## Calculated volume per atom, Fermi velocity, density of states near the Fermi level and formation energy of crystals that contain niobium

This table contains 7 crystals that contain niobium together with their volume per atom, Fermi velocity, density of states near the Fermi level and formation energy. None of the values were taken from elsewhere, since I calculated all of them with PBE+SOC in VASP 6.6.1.

| crystal | structure | volume per atom (Å³) | mean Fermi velocity (×10⁵ m/s) | DOS within 0.2 eV of the Fermi level (states/eV per atom) | formation energy (eV/atom) |
|---|---|---|---|---|---|
| NbN | rock salt | 11.04 | 7.9 | 0.52 | -0.87 |
| NbRu | CsCl type | 16.08 | 3.2 | 1.65 | -0.13 |
| NbRu | P4/mmm | 16.08 | 4.4 | 1.24 | -0.16 |
| NbRu | Cmmm | 16.10 | 4.4 | 1.29 | -0.04 |
| NbRu | R-3m | 16.14 | 4.0 | 1.32 | 0.08 |
| TaNbW2 | F-43m | 16.93 | 6.6 | 0.69 | -0.05 |
| Nb3Ag | Cu3Au type | 18.08 | 3.6 | 1.35 | 0.25 |

In general I found that a larger volume per atom goes together with a higher formation energy, but not in every case. I noticed at least one case that does not fit. With 16.93 Å³, the volume per atom of TaNbW2 is larger than the 16.10 Å³ of NbRu (Cmmm), but the formation energy of TaNbW2 is lower, at -0.05 eV/atom against -0.04 eV/atom. At the top of the range for volume per atom is Nb3Ag with 18.08 Å³, and at the bottom is NbN with 11.04 Å³.